The table lists the minimum optical phonon frequency and volume per atom of 12 crystals of space group R-3m that contain tin, calculated with PET-OMat-S in UPET.

```
crystal     min. optical phonon at Γ (cm⁻¹)  volume per atom (Å³)
MgSnN2                               183.63                 11.55
Li4InAgSn2                            51.83                 18.61
Co3Ag3Sn2                             58.28                 16.13
GeSnSe2                              -78.46                 25.20
Sn6BiAs3                              22.94                 33.33
CdSnSe2                               41.19                 25.88
Ge3SnTe4                             -81.41                 28.45
Si3Sn2                                26.49                 26.14
HgSnSe2                               39.96                 26.03
Sn8Te4SeS3                           -53.14                 29.09
ZnSnSe2                              -51.04                 23.47
VSn3S8                                45.00                 23.37
```

Of the crystals listed, Sn6BiAs3 has the largest volume per atom, at 33.33 Å³, and MgSnN2 the smallest, at 11.55 Å³. Crystals with a higher minimum optical phonon frequency tend to have a smaller volume per atom, though not without exceptions. One departure from this is found for Sn6BiAs3 compared with GeSnSe2. The minimum optical phonon frequency is higher for Sn6BiAs3 (22.94 cm⁻¹ against -78.46 cm⁻¹), but the volume per atom is larger (33.33 Å³ against 25.20 Å³). The series ZnSnSe2 23.47 Å³, CdSnSe2 25.88 Å³, HgSnSe2 26.03 Å³, in which one element is exchanged down its group, shows the volume per atom rising at each step. Negative entries in the phonon frequency table stand for imaginary frequencies, which indicate that the structure is not stable in the form given.